For 13 films with (10-10) faces, the electron affinity and mean nearest-neighbour distance have been calculated with PBE, using VASP 6.6.1. The results are collected in the table below.

| crystal | crystal structure | film | electron affinity (eV) | mean nearest-neighbour distance (Å) |
|---|---|---|---|---|
| TiSiC2(10-10) | P6_3mc | 11.1 Å | 2.96 | 1.889 |
| Sc2GaN3(10-10) | P-3m1 | 5.5 Å | 3.32 | 1.969 |
| AlGa2In3N6(10-10) | P31m | 15.2 Å | 4.58 | 1.975 |
| HfTa2O6(10-10) | P-3m1 | 6.3 Å | 4.73 | 1.994 |
| Sc2AlN3(10-10) | – | 8 Å, Sc at the surface | 3.14 | 2.010 |
| LuF3(10-10) | P-3m1 | 13.4 Å | 2.01 | 2.159 |
| ZnS(10-10) | wurtzite | 6.7 Å | 3.66 | 2.272 |
| InP(10-10) | wurtzite | 7.3 Å | 4.04 | 2.522 |
| ZnTe(10-10) | wurtzite | 11.3 Å | 3.65 | 2.624 |
| MgTe(10-10) | P6_3mc | 4.0 Å | 3.03 | 2.734 |
| HgTe(10-10) | P3_121 | 13.7 Å | 4.10 | 2.752 |
| CdSn2Te3(10-10) | P-3m1 | 7.8 Å | 4.09 | 2.934 |
| Na2MgPb(10-10) | P6_3/mmc | 4.5 Å | 2.50 | 2.955 |

Within this set of crystals, the electron affinity gives no reliable indication of the mean nearest-neighbour distance. The electron affinity ranges from 2.01 eV for LuF3(10-10) to 4.73 eV for HfTa2O6(10-10).